The density, volume per atom, effective electron mass and minimum direct gap in the following table were computed in SIESTA 5.4.2 with PBEsol+D3, for 15 crystals that contain aluminium.

```
crystal             structure  density (g/cm³)  volume per atom (Å³)  electron mass (mₑ)  minimum direct gap (eV)
AlIn2BN4                  I-4             6.04                  11.1                0.22                      1.6
Al2CS                    P3m1             2.66                  15.3                0.37                      2.2
GaAlP2                   P3m1             3.24                  20.4                0.27                      1.6
AlIn2N3                Cmc2_1             6.07                  13.6                0.12                      0.8
LaAlSe3                  R-3c             5.70                  23.4                0.70                      0.7
AlBiO3       cubic perovskite             8.91                  10.6                0.19                      1.9
AlBN2                   P-4m2             3.39                   8.1                0.42                      2.9
AlAs                 wurtzite             3.69                  22.9                0.29                      1.8
Al6Sb2As3P               Pmm2             3.76                  24.3                0.38                      0.8
Al6PN5                     Cm             3.11                  11.7                0.27                      0.7
Al3In2As3P2               R3m             4.16                  23.9                0.36                      1.0
Al2SeS                    R3m             3.01                  22.8                0.44                      2.4
Al2SbP                   P3m1             3.50                  24.5                0.16                      0.3
Al4Te2SeS                P3m1             3.69                  26.7                0.45                      1.1
AlIn2Cu3O6               C2/m             6.11                  12.3                0.49                      1.2
```

Knowing the effective electron mass of one of these crystals doesn't tell you much about its volume per atom. For the 3 crystals that contain selenium, the average effective electron mass is 0.53 mₑ. For all the others it is 0.29 mₑ. LaAlSe3 has the largest effective electron mass in the table, 0.70 mₑ, and AlIn2N3 the smallest, 0.12 mₑ. Whether every one of these crystals can be made is not something these calculations can tell us, and a few exist only on paper.